The table lists the substitution energy, distance to the site's neighbours and gap between filled and empty levels of 8 point defects in crystals that contain arsenic, as calculated with r2SCAN+D3(BJ) in the unnamed code.

```json
[
  {"crystal": "MgSnAsP", "crystal structure": "I2_12_12_1", "defect": "Ca-doped, cell of 40 atoms", "substitution energy (eV)": -0.40, "mean distance to neighbours (Å)": 2.7793, "gap between filled and empty levels (eV)": 1.4},
  {"crystal": "Sb2AsS2", "crystal structure": "C2/m", "defect": "In-doped, cell of 30 atoms", "substitution energy (eV)": 0.15, "mean distance to neighbours (Å)": 2.6149, "gap between filled and empty levels (eV)": 0.7},
  {"crystal": "GaAs", "crystal structure": "zinc blende", "defect": "In-doped, cell of 54 atoms", "substitution energy (eV)": 0.35, "mean distance to neighbours (Å)": 2.5745, "gap between filled and empty levels (eV)": 1.0},
  {"crystal": "GaIn3AsP3", "crystal structure": "Cm", "defect": "Cd-doped, cell of 32 atoms", "substitution energy (eV)": 1.10, "mean distance to neighbours (Å)": 2.5392, "gap between filled and empty levels (eV)": 0.0},
  {"crystal": "Al2In2Sb3As", "crystal structure": "Pm", "defect": "P-doped, cell of 32 atoms", "substitution energy (eV)": 0.04, "mean distance to neighbours (Å)": 2.5200, "gap between filled and empty levels (eV)": 0.6},
  {"crystal": "InAs", "crystal structure": "zinc blende", "defect": "Ru-doped, cell of 32 atoms", "substitution energy (eV)": 2.23, "mean distance to neighbours (Å)": 2.3731, "gap between filled and empty levels (eV)": 0.0},
  {"crystal": "LiAsSe2", "crystal structure": "C2/m", "defect": "P-doped, cell of 32 atoms", "substitution energy (eV)": 0.23, "mean distance to neighbours (Å)": 2.3263, "gap between filled and empty levels (eV)": 0.4},
  {"crystal": "GaB5As6", "crystal structure": "Cm", "defect": "Si-doped, cell of 36 atoms", "substitution energy (eV)": 0.34, "mean distance to neighbours (Å)": 2.0369, "gap between filled and empty levels (eV)": 0.0}
]
```

Crystals with a larger distance to the site's neighbours tend to have a larger gap between filled and empty levels as well. Cd-doped GaIn3AsP3 and P-doped LiAsSe2 go against this. Although the distance to the site's neighbours of Cd-doped GaIn3AsP3 (2.5392 Å) is larger than that of P-doped LiAsSe2 (2.3263 Å), a smaller gap between filled and empty levels is obtained for Cd-doped GaIn3AsP3: 0.0 eV against 0.4 eV. Only neutral defects are considered, and atoms are taken to be exchanged with the pure elements in the energies given.